We calculated the density of states near the Fermi level and work function of 8 films with (110) faces with PBEsol+D3(BJ), using GPAW, and list them in the table. Before these calculations, the structures were relaxed with PBEsol, which is not the method used for the values themselves.

```
crystal,crystal structure,film,DOS within 0.2 eV of the Fermi level (states/eV per atom),work function (eV)
Al2Cu(110),antifluorite,8.1 Å,0.475,4.53
AlSb(110),–,"8 Å, Sb at the surface",0.400,4.89
AlGaAu(110),half-Heusler,6.4 Å,0.380,4.59
LiZn2HgP2(110),–,"8 Å, Hg at the surface",0.367,4.91
Al2BiSb(110),–,"8 Å, Bi at the surface",0.352,4.51
GaInSe2(110),P4/mmm,5.7 Å,0.337,4.45
Au(110),fcc,4.3 Å,0.330,4.85
Al2SbAs(110),–,"8 Å, As at the surface",0.254,4.90
```

The largest work function belongs to LiZn2HgP2(110) (4.91 eV) and the smallest to GaInSe2(110) (4.45 eV). In this table, the density of states near the Fermi level and the work function show no clear relation to each other.